Volume per atom, bulk modulus and minimum optical phonon frequency across a set of crystals of space group P-6m2 that contain carbon

This section collects the volume per atom, bulk modulus and minimum optical phonon frequency of 6 crystals of space group P-6m2 that contain carbon. Every value was obtained from PET-MAD-S 1.6 calculations carried out in UPET.

| crystal | volume per atom (Å³) | bulk modulus (GPa) | min. optical phonon at Γ (cm⁻¹) |
|---|---|---|---|
| TaWMo2C4 | 12.3 | 262.30 | 87 |
| TiNbCN | 12.3 | 198.25 | 215 |
| HfNbCN | 13.5 | 189.50 | 171 |
| LiIn2TlC2 | 18.4 | 33.28 | 23 |
| Ba2Ag2CS | 24.1 | 35.99 | −213 |
| Sr2Y2P2C | 27.2 | 55.23 | 60 |

On the whole, the bulk modulus follows the minimum optical phonon frequency, with crystals of higher minimum optical phonon frequency mostly showing a higher bulk modulus. The trend does not hold for every pair. For TiNbCN the minimum optical phonon frequency is 215 cm⁻¹, higher than the 87 cm⁻¹ of TaWMo2C4, but the bulk modulus of TiNbCN is 198.25 GPa, which is lower than the 262.30 GPa found for TaWMo2C4. The minimum optical phonon frequency ranges from −213 cm⁻¹ for Ba2Ag2CS to 215 cm⁻¹ for TiNbCN. An imaginary phonon frequency is shown in the table as a negative value. Any such value means that this form of the structure is not stable.